The table below lists the c-axis lattice thermal conductivity at 300 K and band gap of 13 crystals that contain gallium, calculated with r2SCAN in the unnamed plane-wave code.

| crystal | structure | c-axis lattice thermal conductivity at 300 K (W/(m K)) | band gap (eV) |
|---|---|---|---|
| Al2GaInP4 | P-4m2 | 23 | 1.89 |
| Ga2InSbAs2 | P3m1 | 8 | 0.00 |
| Al4GaSb5 | I-4 | 40 | 1.40 |
| Ga4In3Sb7 | R3m | 10 | 0.00 |
| Mg2GaIn3O8 | R-3m | 17 | 2.67 |
| Ga3Os | P4_2/mnm | 6 | 0.89 |
| GaCuHg2Se4 | I-4 | 1 | 0.00 |
| Ga3In2P5 | I-4m2 | 33 | 1.50 |
| AlGa4Sb5 | I-4m2 | 23 | 0.63 |
| AlGaIn2Sb4 | P-4m2 | 13 | 0.45 |
| Ga5In3Sb8 | I-4m2 | 14 | 0.00 |
| GaN | P4_2/mnm | 178 | 2.34 |
| GaIn2Bi3 | I-4m2 | 4 | 0.00 |

For most pairs of crystals in the table, the one with the larger band gap also has the higher c-axis lattice thermal conductivity at 300 K. An exception is Mg2GaIn3O8. Its band gap (2.67 eV) is larger than that of Al4GaSb5 (1.40 eV), yet its c-axis lattice thermal conductivity at 300 K, 17 W/(m K), is lower than the 40 W/(m K) of Al4GaSb5. Among the crystals in the table, GaN has the highest c-axis lattice thermal conductivity at 300 K, at 178 W/(m K), and GaCuHg2Se4 has the lowest c-axis lattice thermal conductivity at 300 K, at 1 W/(m K).